**Data on crystals that contain phosphorus: density and volume per atom**

This table collects calculated density and volume per atom for 10 crystals that contain phosphorus, obtained with PET-OMat-S as implemented in UPET.

| crystal | density (g/cm³) | volume per atom (Å³) |
|---|---|---|
| Co2Ni2AsP3 (Pmm2) | 6.594 | 12.690 |
| AlGaBP3 (C222_1) | 3.201 | 17.331 |
| Na2CuP (Cmcm) | 2.944 | 19.814 |
| AlGa2InP4 (Amm2) | 3.787 | 22.204 |
| Al8As5P3 (Amm2) | 3.154 | 22.490 |
| Al8As5P3 (Pm) | 3.152 | 22.503 |
| Ga4In2As3P3 (P3m1) | 4.730 | 24.171 |
| Al4SbAs2P (Pmm2) | 3.497 | 24.363 |
| BaCd2P2 (P-3m1) | 5.370 | 26.229 |
| Ga3Sb2As4P (R3m) | 4.696 | 27.698 |

For volume per atom, the extremes are Ga3Sb2As4P with 27.698 Å³ and Co2Ni2AsP3 with 12.690 Å³. No clear connection between density and volume per atom appears in these data. Dividing the mean atomic mass in u by the volume per atom in Å³ and multiplying by 1.6605 yields the density in g/cm³.